### Table of band gap, mean nearest-neighbour distance and effective electron mass for crystals that contain lithium

VASP 6.6.1 calculations with r2SCAN gave the band gap, mean nearest-neighbour distance and effective electron mass of the 10 crystals that contain lithium tabulated below.

| crystal | structure | band gap (eV) | mean nearest-neighbour distance (Å) | electron mass (mₑ) |
|---|---|---|---|---|
| Li6VBr8 | Fm-3m | 2.4 | 2.690 | 1.271 |
| NaLiHf4Bi2O12 | Pm | 4.0 | 2.107 | 0.885 |
| Li2TaNbO6 | Pmm2 | 3.0 | 1.884 | 0.590 |
| CsLiZnF4 | P4/mmm | 4.7 | 2.164 | 0.550 |
| Li2SbAsO6 | R3 | 4.0 | 1.896 | 0.488 |
| CaLiH3 | cubic perovskite | 1.8 | 1.954 | 0.479 |
| Li4BrN | R-3m | 2.2 | 2.103 | 0.403 |
| Li2BiSbO6 | P4/m | 0.5 | 2.064 | 0.304 |
| Li2SnTe3 | Imm2 | 0.7 | 2.736 | 0.288 |
| LiInTe2 | I-42d | 1.9 | 2.777 | 0.250 |

The largest band gap belongs to CsLiZnF4 (4.7 eV), the smallest band gap to Li2BiSbO6 (0.5 eV). Where the band gap is larger, the effective electron mass is mostly larger as well. CsLiZnF4 is an exception: its band gap is larger than that of Li6VBr8 (4.7 eV against 2.4 eV), yet its effective electron mass is smaller (0.550 mₑ against 1.271 mₑ). Another exception concerns LiInTe2, whose band gap of 1.9 eV is larger than the 0.5 eV of Li2BiSbO6, but whose effective electron mass of 0.250 mₑ is smaller than the 0.304 mₑ of Li2BiSbO6.